**Calculated net spin moment per atom and formation energy for crystals that contain manganese**

All values of net spin moment per atom and formation energy in this table come from r2SCAN calculations performed with the unnamed plane-wave code on 19 crystals that contain manganese.

```
crystal,net moment per atom (μB),formation energy (eV/atom)
CaLa2MnO6 (R-3),0.30,-3.18
La2MnCoO6 (R-3),0.60,-2.81
Sr4MnPdO6 (C2/m),0.33,-2.49
Mg3MnZn2O6 (P3m1),0.42,-2.27
MnIn2F4 (I4/mmm),0.71,-2.19
K4Na2MnCl8 (I4/mmm),0.33,-2.05
LaMnBiO (P4/nmm),0.00,-1.90
MnPbO2 (Cmcm),0.76,-1.40
KMnAgCl6 (P312),0.33,-1.28
Mn3AlPt4 (Im-3m),1.72,-0.74
MnCdTeSe (Cm),0.00,-0.69
MnAlNi2 (Heusler),1.19,-0.51
MnCoRuSi (F-43m),1.01,-0.48
TiMnCo4Sn2 (P4/mmm),0.88,-0.27
Mn4Co3Ni (P4/mmm),2.14,-0.20
MnFe2Co2Ni7 (P2/m),1.46,-0.13
MnFe4Co2Pt (P4/mmm),2.39,-0.13
MnFe2CoNi12 (R-3m),1.28,-0.12
Mn2C (I4/mcm),1.68,0.27
```

Moving to entries with a higher formation energy, one usually finds that the net spin moment per atom is larger as well. Compared with La2MnCoO6, MnCdTeSe has a higher formation energy (-0.69 eV/atom vs. -2.81 eV/atom) and still a smaller net spin moment per atom (0.00 μB vs. 0.60 μB), contrary to the trend.

The 3 crystals that contain lanthanum have a mean formation energy of -2.63 eV/atom, compared with -0.92 eV/atom for the rest. Across the table, the formation energy ranges from -3.18 eV/atom for CaLa2MnO6 to 0.27 eV/atom for Mn2C.

It should be kept in mind that such calculations do not tell whether every one of these crystals can be made. Several exist only on paper.